All entries in the table below, the basal-plane lattice thermal conductivity at 300 K and minimum optical phonon frequency of 9 crystals of space group R3m, are results of calculations with PET-MAD-S 1.6 performed in UPET.

| crystal | basal-plane lattice thermal conductivity at 300 K (W/(m K)) | min. optical phonon at Γ (cm⁻¹) |
|---|---|---|
| GaAlN2 | 166.66 | 186.7 |
| AlBP2 | 76.68 | 143.4 |
| ScInN2 | 72.25 | 108.3 |
| Al4AsP3 | 72.18 | 71.1 |
| MgZnO2 | 49.41 | 120.9 |
| AlInP2 | 41.42 | 78.2 |
| Ge2SnN4 | 20.15 | 129.8 |
| GaIn6As7 | 15.14 | 24.4 |
| ZnHgSeS | 2.16 | 34.2 |

On the whole, the basal-plane lattice thermal conductivity at 300 K is higher in crystals whose minimum optical phonon frequency is higher, although not in every case. One exception is Ge2SnN4: its minimum optical phonon frequency of 129.8 cm⁻¹ is higher than that of Al4AsP3 (71.1 cm⁻¹), but its basal-plane lattice thermal conductivity at 300 K, 20.15 W/(m K), is lower than the 72.18 W/(m K) of Al4AsP3.